Crystals that contain oxygen, calculated elastic constant C44, elastic constant C13 and volume per atom

The 11 crystals that contain oxygen in the table come with their elastic constant C44, elastic constant C13 and volume per atom. These are MACE-MPA-0 results from MACE.

| crystal | structure | C44 (GPa) | C13 (GPa) | volume per atom (Å³) |
|---|---|---|---|---|
| ScTaNO | P-6m2 | 129.45 | 155.74 | 10.804 |
| LaAl2FeO6 | P4/mmm | 14.75 | 136.26 | 10.556 |
| ZrNbPb2O6 | P4/m | 39.35 | 113.01 | 14.243 |
| ScAsO4 | I4_1/a | 37.43 | 99.93 | 10.813 |
| Ti2ZnCdO6 | R3 | 27.76 | 90.06 | 11.437 |
| BaZr2PbO6 | P4/mmm | 63.99 | 88.30 | 15.170 |
| BaSrHfSnO6 | P4_2/mmc | 83.13 | 76.74 | 14.376 |
| CdAs2O6 | P-31m | 39.43 | 63.30 | 11.691 |
| LaAlBi2O6 | R3 | 11.99 | 38.87 | 14.780 |
| BaTiO3 | R3m | 37.62 | 30.62 | 13.483 |
| Y2TeO6 | R-3 | 35.58 | -23.22 | 17.665 |

Of all entries, Y2TeO6 has the largest volume per atom, 17.665 Å³. LaAl2FeO6 has the smallest one, 10.556 Å³. On the whole, the elastic constant C13 is lower in crystals whose volume per atom is larger. Compare BaZr2PbO6 (volume per atom 15.170 Å³, elastic constant C13 88.30 GPa) with BaTiO3 (volume per atom 13.483 Å³, elastic constant C13 30.62 GPa). Here the crystal with the larger volume per atom has the higher elastic constant C13.

Not every crystal here is known to be makeable. Calculations like these cannot settle that. Some exist only on paper.